Calculations with PBE in VASP 6.6.1 gave the density and volume per atom shown here. The table contains 13 crystals of space group Pm-3m that contain rhodium. Unlike the other columns, the mean atomic mass is fixed by the formula.

```
crystal  density (g/cm³)  mean atomic mass (u)  volume per atom (Å³)
RbLi3Rh              3.3                    42                 21.18
Be3Rh4               8.5                    63                 12.24
TaRh3N4             11.0                    68                 10.33
ScRh3Si              7.4                    76                 17.04
YRh3B                9.1                    82                 14.83
Rh3MoB              10.2                    83                 13.53
PrRh3H              10.4                    90                 14.42
ScIn3Rh              6.4                    98                 25.67
Rh3Mo4               9.0                    99                 18.22
SrRh6                5.9                   101                 28.20
TaRh3Si             10.4                   104                 16.55
NbCd3Rh              7.2                   107                 24.75
TlRh4                8.8                   123                 23.28
```

The volume per atom and the density tend to move in opposite directions. Where the volume per atom is larger, the density is mostly lower. TaRh3Si and Be3Rh4 go against this tendency. TaRh3Si has the larger volume per atom of the two (16.55 Å³ against 12.24 Å³). Yet its density is higher (10.4 g/cm³ against 8.5 g/cm³). Why is TaRh3Si denser than Be3Rh4? Its atoms are heavier on average, 104 u against 63 u. The larger volume per atom of TaRh3Si does not offset this. Density is mass over volume, so this is the entire reason. Likewise, ScIn3Rh runs against the tendency when compared with RbLi3Rh. Its volume per atom of 25.67 Å³ is larger than the 21.18 Å³ of RbLi3Rh. Its density of 6.4 g/cm³ is higher than the 3.3 g/cm³ of RbLi3Rh. ScIn3Rh is denser than RbLi3Rh. Its volume per atom is larger. Its atoms weigh 98 u on average, those of RbLi3Rh only 42 u. That difference in mass explains the density fully. The largest value of the volume per atom is 28.20 Å³, for SrRh6. The smallest is 10.33 Å³, for TaRh3N4.